In a series of unnamed-code calculations with PBE, the density, band gap and mean nearest-neighbour distance were determined for 9 crystals that contain magnesium, and the table summarizes the outcome.

| crystal | structure | density (g/cm³) | band gap (eV) | mean nearest-neighbour distance (Å) |
|---|---|---|---|---|
| Li2MgSn | P4/mmm | 3.356 | 0.00 | 2.945 |
| Mg4Ta2O9 | P-3c1 | 6.018 | 4.28 | 1.980 |
| Li2MgMn3O8 | R-3m | 3.897 | 0.98 | 1.928 |
| MgSn5O6 | P3m1 | 4.787 | 0.85 | 2.161 |
| Mg6Te2SeS3 | P31m | 2.937 | 1.95 | 2.537 |
| MgSiN2 | R3m | 3.013 | 1.47 | 1.794 |
| Mg2ZnCd4S7 | R-3m | 4.833 | 0.47 | 2.665 |
| Mg3ZnTe4 | P6_3mc | 4.051 | 1.87 | 2.732 |
| Mg3ZnO4 | P-43m | 3.429 | 2.66 | 1.993 |

The density of Mg4Ta2O9, 6.018 g/cm³, is the highest in the set, whereas that of Mg6Te2SeS3, 2.937 g/cm³, is the lowest. No evident connection between the mean nearest-neighbour distance and the density can be read from the table. If only the 4 crystals that contain oxygen are considered, the average density is 4.533 g/cm³, whereas the other crystals give an average of 3.638 g/cm³.